Calculated surface energy and mean nearest-neighbour distance of films with (110) faces

The table below collects the surface energy and mean nearest-neighbour distance for 9 films with (110) faces. Every value comes from a MACE-MPA-0 calculation carried out in MACE 0.3.16.

\begin{tabular}{lrrrr}
\hline
crystal & crystal structure & film & surface energy (J/m²) & mean nearest-neighbour distance (Å) \\
\hline
TiNb(110) & I4\_1/amd & 9.1 Å & 1.73 & 2.71 \\
ZnTe(110) & zinc blende & 6.6 Å & 0.21 & 2.64 \\
MnCo2Sb(110) & Heusler & 4.2 Å & 1.22 & 2.51 \\
NbAlCo2(110) & P4/mmm & 4.0 Å & 1.96 & 2.47 \\
GaAs(110) & zinc blende & 10.2 Å & 0.58 & 2.47 \\
MnRhP4(110) & P2/m & 7.3 Å & 1.03 & 2.23 \\
HfN(110) & rock salt & 7.9 Å & 2.38 & 2.18 \\
ZnO(110) & zinc blende & 8.1 Å & 0.95 & 1.95 \\
VN(110) & zinc blende & 7.7 Å & 1.18 & 1.83 \\
\hline
\end{tabular}

The surface energy ranges from 0.21 J/m² for ZnTe(110) up to 2.38 J/m² for HfN(110). The mean nearest-neighbour distances do not follow the surface energies in any clear way across this set.